We calculated the net spin moments per atom of 9 crystals that contain chromium with PBE, using CP2K. The values are collected below. Structure relaxation was done earlier, with r2SCAN. The column for mean atomic mass is taken from the formula of each crystal rather than calculated.

| crystal | structure | mean atomic mass (u) | net moment per atom (μB) |
|---|---|---|---|
| CrWO6 | P4/mmm | 41.48 | 0.004 |
| CrSbO4 | Cmcm | 39.63 | 0.500 |
| Cr4Se3S3 | R3 | 54.11 | 0.000 |
| CrF2 | P2_1/c | 30.00 | 1.333 |
| NaCrSe2 | R-3m | 58.23 | 0.750 |
| CrPO4 | Cmcm | 24.49 | 0.500 |
| CrAsO4 | Cmcm | 31.82 | 0.500 |
| CrNiO4 | Cmcm | 29.11 | 0.333 |
| ZrCrO3 | Pnma | 38.24 | 0.800 |

In this set, the mean atomic mass does not follow the net spin moment per atom in any clear way.